For 11 crystals that contain titanium, the mean nearest-neighbour distance and formation energy were calculated with PET-OMAD-S using UPET, and the results are collected below.

| crystal | mean nearest-neighbour distance (Å) | formation energy (eV/atom) |
|---|---|---|
| ZrTi7N4 (Amm2) | 2.06 | -1.4661 |
| HfTiN (Pmn2_1) | 2.12 | -1.4098 |
| Ti3TaC4 (Pm-3m) | 2.17 | -0.9324 |
| Hf2TiN3 (C2/m) | 2.17 | -1.9274 |
| Hf2TiN3 (P2/m) | 2.19 | -1.9253 |
| HfTi3Si4 (P2_1/m) | 2.49 | -0.8540 |
| TiPtSiGe (P2_1) | 2.52 | -0.5918 |
| TiAl8CuRh2 (Cmmm) | 2.56 | -0.3263 |
| TiAlRu (Amm2) | 2.58 | -0.4160 |
| TiAl2 (Cmcm) | 2.72 | -0.3561 |
| ZrTiTa12 (R-3) | 2.82 | 0.0339 |

In most cases, the higher the formation energy, the larger the mean nearest-neighbour distance. ZrTi7N4 runs against this trend: its formation energy is higher than that of Hf2TiN3 (C2/m) (-1.4661 eV/atom against -1.9274 eV/atom), yet its mean nearest-neighbour distance is smaller (2.06 Å against 2.17 Å). Grouping the crystals by whether they contain nitrogen gives a mean formation energy of -1.6822 eV/atom for the 4 that do and -0.4918 eV/atom for the others.